# Exercise: density and volume per atom for a set of crystals of two elements

We calculated the density and volume per atom for 8 crystals of two elements with SevenNet-0 in SevenNet. The results are given in the table. The column for mean atomic mass did not come from the calculations. It was worked out from the formula.

```
crystal    structure  density (g/cm³)  mean atomic mass (u)  volume per atom (Å³)
Y2O3          P6/mmm             3.96                    45                 18.95
Fe13Ge3        Pm-3m             8.31                    59                 11.79
NbS        NiAs type             6.54                    62                 15.86
GdMg2    cubic Laves             4.31                    69                 26.41
ZrCu       CsCl type             7.33                    77                 17.53
GaSn            Imm2             6.49                    94                 24.11
CdSe        wurtzite             5.30                    96                 29.97
InSn       CsCl type             7.07                   117                 27.44
```

As a rule, though not without exceptions, the crystals with the higher mean atomic mass were also those with the larger volume per atom. This did not hold for NbS and Y2O3. Although the mean atomic mass was higher for NbS (62 u) than for Y2O3 (45 u), the volume per atom of NbS (15.86 Å³) was smaller than that of Y2O3 (18.95 Å³). In this set, the volume per atom ranged from 11.79 Å³ for Fe13Ge3 to 29.97 Å³ for CdSe.